**Outward shift of the neighbours and defect formation energy for point defects in crystals that contain germanium**

This table holds 16 point defects in crystals that contain germanium. Its columns give the outward shift of the neighbours and defect formation energy. All values came from SevenNet-0 calculations in SevenNet 0.13.0.

| crystal | crystal structure | defect | mean outward shift of neighbours (Å) | defect formation energy (eV) |
|---|---|---|---|---|
| Si3GeSn2N8 | C2 | Ge-on-Sn antisite, cell of 28 atoms | −0.16 | −0.69 |
| Si2Ge3Sn | P3m1 | Ge-on-Si antisite (site 1 of 2), cell of 24 atoms | 0.04 | −0.04 |
| SiGe5 | P3m1 | Si-on-Ge antisite (site 2 of 5), cell of 24 atoms | −0.04 | −0.01 |
| Si4Ge7Sn | P3m1 | Ge-on-Si antisite (site 1 of 4), cell of 36 atoms | 0.05 | 0.00 |
| SiGe | P-3m1 | Si-on-Ge antisite, cell of 36 atoms | −0.04 | 0.00 |
| SiGeSn2 | P-4m2 | Si-on-Ge antisite, +0.5% biaxial strain in the (001) plane, cell of 32 atoms | −0.06 | 0.26 |
| GeP | – | Ge-on-P antisite (site 3 of 3), sheet, cell of 36 atoms | 0.01 | 0.45 |
| W2Si3Ge | P2/m | Ge-on-Si antisite (next to 1 Ge, 4 Si and 5 W), cell of 24 atoms | 0.03 | 0.70 |
| Ge2Sn | P3m1 | Sn vacancy (site 2 of 2), cell of 23 atoms | −0.75 | 0.90 |
| Si7Ge | R3m | Ge vacancy, cell of 31 atoms | −0.24 | 2.27 |
| Si3Ge2 | C2/m | Ge vacancy (next to 1 Ge and 3 Si), cell of 29 atoms | −0.25 | 2.28 |
| V4GeS8 | F-43m | V vacancy, cell of 25 atoms | 0.02 | 2.89 |
| Si3GeO8 | Cmmm | Ge-on-Si antisite (site 1 of 2), cell of 24 atoms | 0.07 | 3.23 |
| GeSnO4 | P2/c | O vacancy (next to 1 Ge and 2 Sn), cell of 23 atoms | −0.02 | 4.27 |
| Mg2SiGeO6 | Cm | Mg vacancy (6-fold site), cell of 29 atoms | 0.00 | 7.69 |
| Al4GeO8 | C2/m | Al vacancy (4-fold site), cell of 25 atoms | 0.21 | 11.61 |

In these crystals, the outward shift of the neighbours did not follow the defect formation energy in any clear way. The mean defect formation energy was 6.70 eV for the 4 crystals that contain oxygen. It was 0.75 eV for all other crystals. Of all the crystals, the Al vacancy in Al4GeO8 reached the highest defect formation energy: 11.61 eV. The Ge-on-Sn antisite in Si3GeSn2N8 had the lowest defect formation energy: −0.69 eV. The defect energies were for neutral defects, with atoms exchanged with the pure elements.